Calculated values of the minimum direct gap, mean nearest-neighbour distance and effective electron mass for 12 crystals of space group Pc are summarized below. The calculations used PBEsol as implemented in Quantum ESPRESSO.

```
crystal,minimum direct gap (eV),mean nearest-neighbour distance (Å),electron mass (mₑ)
ZrGeO4,3.567,1.8696,0.947
NaAgI2O6,2.150,1.9149,0.786
NaLiI2O6,2.262,1.8762,0.812
AlIn3N4,0.431,2.0161,0.073
ScIn3N4,0.854,2.1197,0.157
Mg2SiGeN4,3.629,1.8438,0.299
NaCuI2O6,1.191,1.8867,0.689
Fe2GeSeS2,0.369,2.2135,1.113
Na2BeSiO4,4.615,1.8069,0.470
Cs2ZnCdO3,0.985,2.2622,0.196
BeAg2SiO4,1.152,1.8130,0.427
Zn2SiGeN4,2.609,1.8447,0.258
```

The values of the mean nearest-neighbour distance span a range between Na2BeSiO4, at 1.8069 Å, and Cs2ZnCdO3, at 2.2622 Å. Crystals with a larger mean nearest-neighbour distance tend to have a smaller minimum direct gap, although the trend is not strict. ZrGeO4 runs against this trend. Its mean nearest-neighbour distance is larger than that of BeAg2SiO4 (1.8696 Å against 1.8130 Å), yet its minimum direct gap is larger (3.567 eV against 1.152 eV). One more departure from the trend concerns Cs2ZnCdO3 and AlIn3N4, where the crystal with the larger mean nearest-neighbour distance, Cs2ZnCdO3 at 2.2622 Å against 2.0161 Å, does not have the expected minimum direct gap: its value of 0.985 eV is larger than the 0.431 eV found for AlIn3N4. For ZrGeO4 and NaCuI2O6, the mean nearest-neighbour distance is nearly the same, 1.8696 Å and 1.8867 Å, whereas the minimum direct gap differs clearly, 3.567 eV compared with 1.191 eV.

These results do not indicate whether the crystals can all be made. Some of them have so far existed only on paper.